**Crystals that contain oxygen: net spin moment per atom outside the frozen 4f shells and band gap on the k-point mesh**

We calculated the net spin moment per atom outside the frozen 4f shells and band gap on the k-point mesh of 15 crystals that contain oxygen with r2SCAN, using VASP. The results are given in the table. Structural relaxation had been done with PBE+U before these calculations. Zero stands for any gap under 0.1 eV.

```
crystal              net moment per atom, without frozen 4f (μB)  gap on the k-point mesh (eV)
Ho2VPO8 (I-4m2)                                            0.000                           3.1
DyVO4 (I4_1/amd)                                           0.001                           3.1
NdCrSO6 (P-31c)                                            0.334                           2.6
HoCrTeO6 (P-31c)                                           0.334                           2.4
ErCrTeO6 (P-31c)                                           0.333                           2.4
Sm3TbFe4O12 (P-42m)                                        0.000                           1.9
TmAl4Ni3O12 (Im-3)                                         0.050                           1.1
Sm2MnCoO6 (P2_1/c)                                         0.600                           1.1
ErMnO3 (P6_3cm)                                            0.000                           0.9
LiTmMnO4 (P4/nmm)                                          0.429                           0.6
TmV3CdO8 (Cc)                                              0.308                           0.4
HoMnO3 (P6_3cm)                                            0.800                           0.0
HoMn4Cr3O12 (Im-3)                                         1.250                           0.0
SrPrMn2O6 (Pmn2_1)                                         0.700                           0.0
BaHoMn2O6 (Cmmm)                                           0.700                           0.0
```

The mean net spin moment per atom outside the frozen 4f shells is 0.640 μB over the 7 crystals that contain manganese and 0.170 μB over the remaining ones. The band gap on the k-point mesh tends to fall as the net spin moment per atom outside the frozen 4f shells rises. NdCrSO6 and ErMnO3 go against this tendency. The net spin moment per atom outside the frozen 4f shells of NdCrSO6 is larger (0.334 μB against 0.000 μB), yet its band gap on the k-point mesh is larger (2.6 eV against 0.9 eV). The calculations say nothing about whether each of these crystals can be made. Some are known only on paper.